Calculated Fermi velocity, density of states near the Fermi level and lattice parameter a of crystals of the CsCl type that contain palladium

Below are 10 crystals of the CsCl type that contain palladium with their Fermi velocity, density of states near the Fermi level and lattice parameter a, as calculated in VASP 6.6.1 with r2SCAN. Keep in mind that the mean atomic mass is worked out from the formula alone.

| crystal | mean Fermi velocity (×10⁵ m/s) | DOS within 0.2 eV of the Fermi level (states/eV per atom) | a (Å) | mean atomic mass (u) |
|---|---|---|---|---|
| BePd | 6.252 | 0.4 | 2.815 | 57.7 |
| LiPd | 8.203 | 0.3 | 2.962 | 56.7 |
| PdSi | 9.599 | 0.3 | 3.037 | 67.3 |
| PdRu | 5.133 | 1.0 | 3.069 | 103.7 |
| GaPd | 9.183 | 0.3 | 3.080 | 88.1 |
| PdPt | 5.375 | 1.1 | 3.124 | 150.8 |
| AuPd | 4.605 | 0.7 | 3.197 | 151.7 |
| TaPd | 4.006 | 1.2 | 3.214 | 143.7 |
| ScPd | 6.948 | 0.6 | 3.297 | 75.7 |
| PdBi | 10.704 | 0.4 | 3.489 | 157.7 |

On the whole, the lattice parameter a and the mean atomic mass go up together: a larger lattice parameter a tends to come with a higher mean atomic mass. ScPd and PdPt do not follow this. The lattice parameter a of ScPd is larger (3.297 Å versus 3.124 Å), but its mean atomic mass of 75.7 u is lower than the 150.8 u of PdPt. In terms of lattice parameter a, BePd sits at the low end with 2.815 Å and PdBi at the high end with 3.489 Å.